# Calculated surface energy and mean nearest-neighbour distance for films with (100) faces

Here we compare surface energy and mean nearest-neighbour distance for 17 films with (100) faces. The values come from calculations with MACE-MPA-0+D3(BJ), run in MACE 0.3.16.

| crystal | crystal structure | film | surface energy (J/m²) | mean nearest-neighbour distance (Å) |
|---|---|---|---|---|
| Sr4Bi2O(100) | I4/mmm | 10.1 Å | 0.80 | 2.842 |
| Al4InSb4P(100) | I-4 | 19.2 Å | 0.94 | 2.547 |
| Hg5SeS4(100) | I-4m2 | 6.3 Å | 0.37 | 2.539 |
| In5AsP4(100) | Imm2 | 8.5 Å | 0.73 | 2.534 |
| ZrS2(100) | Pca2_1 | 9.6 Å | 1.27 | 2.463 |
| Mg2CdSeS2(100) | Cmc2_1 | 18.5 Å | 0.71 | 2.454 |
| Al4GaP5(100) | Imm2 | 5.8 Å | 1.08 | 2.311 |
| LiGaS2(100) | Pmn2_1 | 17.1 Å | 0.53 | 2.242 |
| K2HgO2(100) | I4/mmm | 7.8 Å | 0.55 | 2.206 |
| BaSrZr2O6(100) | I-42m | 5.9 Å | 1.15 | 2.124 |
| SnO2(100) | P4_2/mnm | 11.9 Å | 1.48 | 2.056 |
| HfO2(100) | P4_2/nmc | 7.1 Å | 1.39 | 2.024 |
| SrTiO3(100) | I4/mcm | 11.1 Å | 1.30 | 2.002 |
| GeSnO4(100) | Cmmm | 9.8 Å | 1.37 | 1.917 |
| La2Si3N4O3(100) | P-42_1m | 3.9 Å | 1.83 | 1.808 |
| Sr2MgB2O6(100) | C2/m | 12.0 Å | 1.28 | 1.667 |
| P3N5(100) | Imm2 | 6.5 Å | 2.91 | 1.637 |

Compare the two ends. Sr4Bi2O(100) shows the largest mean nearest-neighbour distance, 2.842 Å. P3N5(100) shows the smallest mean nearest-neighbour distance, 1.637 Å. Look at mean nearest-neighbour distance and surface energy side by side. A larger mean nearest-neighbour distance usually comes with a lower surface energy. One exception is Al4InSb4P(100) compared with LiGaS2(100). The mean nearest-neighbour distance of Al4InSb4P(100) is larger (2.547 Å against 2.242 Å). Its surface energy, 0.94 J/m², is still higher than the 0.53 J/m² of LiGaS2(100). Another case goes against the trend. Compare ZrS2(100) with K2HgO2(100). For mean nearest-neighbour distance, ZrS2(100) leads with 2.463 Å, while K2HgO2(100) has 2.206 Å. For surface energy, the order does not follow: ZrS2(100) has 1.27 J/m², K2HgO2(100) has 0.55 J/m², so the value for ZrS2(100) is higher. Compare Sr2MgB2O6(100) with P3N5(100). Their mean nearest-neighbour distance values, 1.667 Å and 1.637 Å, nearly match. Their surface energy values, 1.28 J/m² and 2.91 J/m², clearly do not.